Using MS2 within VASP 6.6.1, we calculated the band gap, mean nearest-neighbour distance and density of 10 crystals of space group P3m1 that contain nitrogen. The results are collected in the table.

| crystal | band gap (eV) | mean nearest-neighbour distance (Å) | density (g/cm³) |
|---|---|---|---|
| HfTaNbN3 | 0.000 | 2.20 | 12.5 |
| HfTaWN3 | 0.000 | 2.18 | 15.3 |
| ZrWMo4N6 | 0.000 | 2.17 | 10.0 |
| ScIn3N4 | 0.542 | 2.14 | 6.0 |
| ScInN2 | 1.380 | 2.13 | 5.2 |
| Ti2WCN2 | 0.000 | 2.12 | 9.0 |
| InAlN2 | 0.990 | 1.95 | 5.5 |
| YAl2N3 | 2.400 | 1.94 | 4.0 |
| ScAl2N3 | 3.065 | 1.92 | 3.3 |
| MgGeN2 | 0.328 | 1.89 | 4.3 |

Among the crystals considered, HfTaWN3 has the highest density (15.3 g/cm³), while ScAl2N3 has the lowest (3.3 g/cm³). A higher density is, for the most part, accompanied by a smaller band gap. One departure from the trend concerns InAlN2 and MgGeN2: the density of InAlN2 is higher (5.5 g/cm³ versus 4.3 g/cm³), yet its band gap (0.990 eV) is larger than that of MgGeN2 (0.328 eV). The mean density is 11.4 g/cm³ for the 3 crystals that contain tungsten and 5.8 g/cm³ for all others.